### Table of mean nearest-neighbour distance, net spin moment per atom and formation energy for crystals of space group P4/mmm that contain iron

We computed the mean nearest-neighbour distance, net spin moment per atom and formation energy of 13 crystals of space group P4/mmm that contain iron at the PBE level in GPAW 26.7.0, and the table gathers the values. We include the mean atomic mass for reference. It is obtained from the formula, not computed.

```
crystal      mean nearest-neighbour distance (Å)  net moment per atom (μB)  formation energy (eV/atom)  mean atomic mass (u)
Fe9CoPt2                                  2.5243                     2.256                       -0.06                    79
Fe5Co2Ni2Pd                               2.4852                     1.890                        0.02                    62
MnFe3                                     2.4490                     1.837                        0.05                    56
Fe6PtGe                                   2.5643                     1.832                       -0.08                    75
MnFe2Co9                                  2.5037                     1.765                        0.04                    58
FePd                                      2.6914                     1.647                       -0.06                    81
MnFe2Pt9                                  2.7561                     1.081                       -0.24                   160
LaFeSO2                                   2.2238                     0.641                       -1.68                    52
Sr3Fe2CuO6                                2.1347                     0.555                       -1.83                    45
SrFeNO2                                   2.0614                     0.435                       -1.15                    38
Ce2AlFeO6                                 2.0450                     0.343                       -2.65                    46
FePbCO2                                   2.1006                     0.323                        0.01                    61
La2AlFeSe6                                2.6447                     0.318                       -0.96                    83
```

The mean nearest-neighbour distance ranges from 2.0450 Å for Ce2AlFeO6 to 2.7561 Å for MnFe2Pt9. The mean nearest-neighbour distance and the mean atomic mass largely go together in this set: a larger mean nearest-neighbour distance usually comes with a higher mean atomic mass. MnFe3 and FePbCO2 run against this pattern. MnFe3 has the larger mean nearest-neighbour distance (2.4490 Å vs. 2.1006 Å), and still its mean atomic mass, 56 u, is lower than the 61 u found for FePbCO2.